### Computed lattice parameter a, density and band gap of crystals of space group C2 that contain oxygen

Calculations with LDA in SIESTA 5.4.2 gave the lattice parameter a, density and band gap of 9 crystals of space group C2 that contain oxygen, which are listed in the table. The mean atomic mass was worked out from the formula and was not part of the computed results.

| crystal | a (Å) | density (g/cm³) | mean atomic mass (u) | band gap (eV) |
|---|---|---|---|---|
| SiO2 | 7.5573 | 2.012 | 20 | 6.6 |
| V2MnCrO7 | 6.0912 | 4.284 | 29 | 0.0 |
| ScInSi2O7 | 6.5286 | 4.323 | 30 | 3.6 |
| V2MnNiO7 | 6.0968 | 4.434 | 30 | 0.0 |
| YInGe2O7 | 6.8374 | 5.309 | 42 | 2.8 |
| WC3O8 | 5.4479 | 5.418 | 29 | 0.0 |
| CdGe2SnO7 | 6.7968 | 5.824 | 44 | 1.8 |
| NaLiTa2Ge2O10 | 6.4470 | 6.044 | 44 | 3.3 |
| LiScBi2O7 | 7.1874 | 6.654 | 53 | 0.7 |

The largest lattice parameter a in the table belonged to SiO2 (7.5573 Å), the smallest to WC3O8 (5.4479 Å). Where the lattice parameter a was larger, the band gap was mostly larger too. Not every pair followed it. LiScBi2O7 had a larger lattice parameter a than ScInSi2O7 (7.1874 Å against 6.5286 Å), but a band gap of 0.7 eV, which was smaller than the 3.6 eV of ScInSi2O7. With LDA, volumes usually came out slightly below measured values, and densities slightly above. These calculations did not show whether all of these crystals can be made, and some of them exist only on paper.